Calculated band gap and effective hole mass of sheets that contain tin

The table below gives the band gap and effective hole mass for 7 sheets that contain tin. All values were obtained from r2SCAN+rVV10 calculations carried out in VASP.

```
crystal	form	band gap (eV)	hole mass (mₑ)
SnS2	single layer	1.950	0.5
PtSn2Se3S3	2 layers	1.190	0.4
Ge5Sn3Se4S4	2 layers	0.631	0.4
ZnGeSn2O4	2 layers	1.379	0.9
Sn2SeS3	single layer	1.437	0.5
GeSnS3	single layer	2.228	1.8
SnSe	single layer	1.363	0.2
```

- The band gap ranges from 0.631 eV for Ge5Sn3Se4S4 to 2.228 eV for GeSnS3.
- In general, the effective hole mass increases with the band gap, so that a larger band gap mostly goes along with a larger effective hole mass.
- This trend is not without exceptions. SnS2 has a larger band gap than ZnGeSn2O4 (1.950 eV against 1.379 eV), yet its effective hole mass is smaller (0.5 mₑ against 0.9 mₑ).